### Density of states near the Fermi level and maximum atomic spin moment of point defects in crystals that contain palladium

Calculations with PBEsol in Quantum ESPRESSO 7.5 were carried out for 8 point defects in crystals that contain palladium, and the resulting density of states near the Fermi level and maximum atomic spin moment are tabulated below.

```
crystal   crystal structure                               defect  DOS within 0.4 eV of the Fermi level (states/eV per atom)  max. spin moment of an atom (μB)
Co2Pd                 P-6m2                             12.5% Au                                                        1.0                              1.96
Co5PdPt4             P4/mmm                               25% Au                                                        1.2                              1.93
CoPd                   R-3m     N interstitial, cell of 33 atoms                                                        1.1                              1.83
Co4PdPt3               Pmmm                             16.7% Al                                                        1.2                              1.78
Co5Pd                P4/mmm                               10% Cu                                                        1.0                              1.81
NiPd                   P4mm                             16.7% Ag                                                        1.4                              0.79
FeNi2Pd              P4/mmm  Ni-on-Fe antisite, cell of 32 atoms                                                        0.9                              3.05
MnPd              CsCl type           Zn-doped, cell of 32 atoms                                                        0.6                              3.77
```

The density of states near the Fermi level mostly decreases as the maximum atomic spin moment increases. An exception is Co5PdPt4 with 25% Au: its maximum atomic spin moment is larger than that of Co5Pd with 10% Cu (1.93 μB against 1.81 μB), yet its density of states near the Fermi level is higher (1.2 states/eV per atom against 1.0 states/eV per atom). NiPd with 16.7% Ag has the highest density of states near the Fermi level of the table, 1.4 states/eV per atom, and Zn-doped MnPd the lowest, 0.6 states/eV per atom.